### Calculated maximum zone-centre phonon frequency without LO shift, minimum optical phonon frequency and mean nearest-neighbour distance for crystals of space group P3m1

The maximum zone-centre phonon frequency without LO shift, minimum optical phonon frequency and mean nearest-neighbour distance tabulated here were calculated for 11 crystals of space group P3m1. The calculations used MACE-MPA-0 and were run in MACE.

```
crystal,"max. phonon at Γ, no LO shift (cm⁻¹)",min. optical phonon at Γ (cm⁻¹),mean nearest-neighbour distance (Å)
In2Cu2Ag2Au3,150,32.2,2.7580
CoRuMo2,205,47.0,2.6069
Co3Ni4Cu,274,51.5,2.4755
MnFe2PtGe2,231,44.4,2.4699
LaY2GaO6,560,-84.9,2.2399
AlInSbN,606,69.1,2.1742
Ta4GeSnC4,553,36.0,2.1379
Ta2VWC2,604,62.3,2.1318
AlGaAsN,475,133.1,2.1013
Al2In4PN5,684,44.3,2.0792
YAl2GaN4,732,48.9,1.9662
```

The maximum zone-centre phonon frequency without LO shift and the mean nearest-neighbour distance broadly move in opposite directions: entries whose maximum zone-centre phonon frequency without LO shift is higher mostly have a mean nearest-neighbour distance that is smaller. One departure from the trend involves AlInSbN and AlGaAsN. The maximum zone-centre phonon frequency without LO shift is 606 cm⁻¹ for AlInSbN and 475 cm⁻¹ for AlGaAsN, whereas the mean nearest-neighbour distance is 2.1742 Å and 2.1013 Å respectively, so the mean nearest-neighbour distance of AlInSbN is larger despite its higher maximum zone-centre phonon frequency without LO shift. In terms of mean nearest-neighbour distance, In2Cu2Ag2Au3 (2.7580 Å) and YAl2GaN4 (1.9662 Å) mark the two ends of the range. Negative frequencies in the table denote imaginary modes. Where one appears, the structure is not stable in the form given.